Calculated densities for crystals that contain mercury

This table collects 17 crystals that contain mercury. Their densities were calculated with VASP at the PBEsol level. Mean atomic masses are taken from the formulas and are not part of the calculated output.

```
crystal                density (g/cm³)  mean atomic mass (u)
Hg4Te2SeS (Aem2)                 7.901                 146.1
Mg3HgSe2S2 (Amm2)                4.124                  61.9
MgBeHg2Te4 (P3m1)                6.295                 118.1
CdHg2SnTe2S2 (P4/mmm)            7.952                 119.0
Zn2CdHgTe2Se2 (Pmm2)             6.323                 107.1
Cd3Hg3TeS5 (P3m1)                6.385                 102.2
ZnCdHg2Se2S2 (Pmm2)              6.580                 100.1
Hg3PbS4 (Pm-3m)                  9.003                 117.2
Cd3HgPb2Te4Se2 (Cm)              7.002                 135.0
Cd5HgS6 (P3m1)                   5.300                  79.6
Ag2HgSiTe3Se (Cm)                6.473                 113.3
Ba2CdHgO4 (Pmn2_1)               7.848                  81.5
SrCaHg4Bi4 (P2/m)               10.609                 176.6
CaHg2As2 (I4/mmm)                7.889                 118.2
Sr2HgPdO4 (P4/mmm)               6.409                  68.3
ZnHg6Te6Se (R3m)                 7.633                 151.0
Cd3Hg3Se2S4 (Cm)                 6.452                 102.1
```

At the upper end of the density range is SrCaHg4Bi4, with 10.609 g/cm³. At the lower end is Mg3HgSe2S2, with 4.124 g/cm³. On the whole, mean atomic mass and density rise together here: a higher mean atomic mass usually comes with a higher density.

An example that goes the other way: the mean atomic mass of MgBeHg2Te4 (118.1 u) is higher than that of Ba2CdHgO4 (81.5 u), and still MgBeHg2Te4 has a lower density, 6.295 g/cm³ compared with 7.848 g/cm³. The atoms in MgBeHg2Te4 take up 31.159 Å³ each and those in Ba2CdHgO4 take up 17.236 Å³. That difference is what makes MgBeHg2Te4 less dense, even with its heavier atoms. Although MgBeHg2Te4 and Hg3PbS4 match closely in mean atomic mass, at 118.1 u and 117.2 u, they differ clearly in density, at 6.295 g/cm³ and 9.003 g/cm³.